# Mean nearest-neighbour distance and lattice parameter c of crystals of space group R3 from calculation

For 9 crystals of space group R3, the mean nearest-neighbour distance and lattice parameter c given in the table were obtained from PBEsol+D3(BJ) calculations performed with SIESTA.

<table>
<tr><th>crystal</th><th>mean nearest-neighbour distance (Å)</th><th>c (Å)</th></tr>
<tr><td>Ga3InO6</td><td>1.96</td><td>13.61</td></tr>
<tr><td>AlGa2InS6</td><td>2.40</td><td>16.63</td></tr>
<tr><td>Al3InO6</td><td>1.89</td><td>13.20</td></tr>
<tr><td>NaLiBi2O6</td><td>2.12</td><td>14.27</td></tr>
<tr><td>GaIn3O6</td><td>2.05</td><td>14.13</td></tr>
<tr><td>KLiBi2O6</td><td>2.16</td><td>14.38</td></tr>
<tr><td>LiAgBi2O6</td><td>2.13</td><td>14.30</td></tr>
<tr><td>LuAl3O6</td><td>1.90</td><td>13.08</td></tr>
<tr><td>Al3GaO6</td><td>1.87</td><td>13.04</td></tr>
</table>

Among the crystals in the table, AlGa2InS6 has the largest mean nearest-neighbour distance (2.40 Å), whereas Al3GaO6 has the smallest (1.87 Å). The mean nearest-neighbour distance and the lattice parameter c tend to increase together, so that crystals whose mean nearest-neighbour distance is larger mostly show a larger lattice parameter c. Not all pairs follow the trend. For LuAl3O6, the mean nearest-neighbour distance is larger than for Al3InO6 (1.90 Å against 1.89 Å), while the lattice parameter c of LuAl3O6 (13.08 Å) is smaller than that of Al3InO6 (13.20 Å).